**Crystals of space group Amm2: band gaps**

For 7 crystals of space group Amm2, the band gaps were obtained from WC calculations carried out with SIESTA 5.4.2, and the results are collected in the following table. The atomic positions and cell shapes had been optimized beforehand with r2SCAN. Mean atomic masses are fixed by the chemical formula and therefore require no calculation.

| crystal | band gap (eV) | mean atomic mass (u) |
|---|---|---|
| La2InSi | 0.0 | 105.18 |
| Ta3CN2 | 0.0 | 97.15 |
| HfPbO3 | 2.6 | 86.74 |
| NbW4MoSi8Ge4 | 0.0 | 79.97 |
| Sr2TaBiO6 | 3.5 | 66.12 |
| PbTiO3 | 1.9 | 60.61 |
| KHf2AsO6 | 3.2 | 56.70 |

A mean band gap of 2.8 eV is found for the 4 entries that contain oxygen, against 0.0 eV for the rest of the table. As a rule, those crystals whose band gap is larger have a mean atomic mass that is lower. An exception is HfPbO3 compared with NbW4MoSi8Ge4. Its band gap is larger: 2.6 eV versus 0.0 eV. Its mean atomic mass is higher: 86.74 u versus 79.97 u.